## Films that contain strontium: ionisation energy and minimum direct gap

The table lists ionisation energy and minimum direct gap for 6 films that contain strontium. I calculated all values with LDA in GPAW 26.7.0. I relaxed all crystal structures with HSE06 before these calculations.

| crystal | crystal structure | film | ionisation energy (eV) | minimum direct gap (eV) |
|---|---|---|---|---|
| SrGeTeO6(11-20) | P312 | 10.2 Å | 7.09 | 1.84 |
| SrAlGaSe4(101) | P4/nbm | 12.0 Å | 5.97 | 1.81 |
| SrAgBiSe3(010) | P2_1/m | 10.4 Å | 5.61 | 1.39 |
| Sr2SnO4(110) | Cmce | 13.0 Å | 5.57 | 2.44 |
| Ba2SrS3(010) | Immm | 9.3 Å | 4.53 | 2.05 |
| SrZnAsF(100) | P4/nmm | 8.1 Å | 3.82 | 0.89 |

The ionisation energy is highest for SrGeTeO6(11-20), with 7.09 eV, and lowest for SrZnAsF(100), with 3.82 eV. I find no clear relation between the minimum direct gap and the ionisation energy in this table.